Volume per atom, effective hole mass and effective electron mass of crystals of space group Cm

The following table collects calculated values of the volume per atom, effective hole mass and effective electron mass for 16 crystals of space group Cm. Each value was obtained with PBEsol, as implemented in VASP 6.6.1.

\begin{tabular}{lrrr}
\hline
crystal & volume per atom (Å³) & hole mass (mₑ) & electron mass (mₑ) \\
\hline
Rb2BrClO6 & 17.486 & 2.32 & 0.84 \\
Rb3TaNb2O9 & 13.300 & 1.87 & 0.70 \\
La3Al3N2O6 & 14.902 & 3.69 & 0.46 \\
ZrSnPb2O6 & 14.125 & 0.66 & 0.34 \\
Al5Sb4As & 28.013 & 0.19 & 0.31 \\
ScAl2GaIn2N6 & 12.783 & 1.98 & 0.22 \\
Al5In3N8 & 12.203 & 0.61 & 0.21 \\
Ga3AsP2 & 20.901 & 0.19 & 0.16 \\
Mg3CdSe4 & 26.663 & 0.43 & 0.16 \\
AlGa2InSe6 & 23.077 & 0.83 & 0.15 \\
Zn5Se2S3 & 20.482 & 0.33 & 0.14 \\
Cd3SeS2 & 25.907 & 0.26 & 0.09 \\
MgCd5TeSe5 & 28.783 & 0.21 & 0.07 \\
Al3In2SbAs4 & 26.091 & 0.13 & 0.06 \\
Zn3HgTeSe3 & 25.293 & 0.15 & 0.05 \\
AlIn5As2P4 & 25.387 & 0.10 & 0.04 \\
\hline
\end{tabular}

The effective electron mass ranges from 0.04 mₑ for AlIn5As2P4 to 0.84 mₑ for Rb2BrClO6. Where the effective hole mass is larger, the effective electron mass is mostly larger too.

AlGa2InSe6 and Al5Sb4As run against this tendency. AlGa2InSe6 has the larger effective hole mass (0.83 mₑ against 0.19 mₑ), yet its effective electron mass is smaller (0.15 mₑ against 0.31 mₑ). A mean effective electron mass of 0.58 mₑ is found for the 4 crystals that contain oxygen. The rest of the table gives a mean of 0.14 mₑ.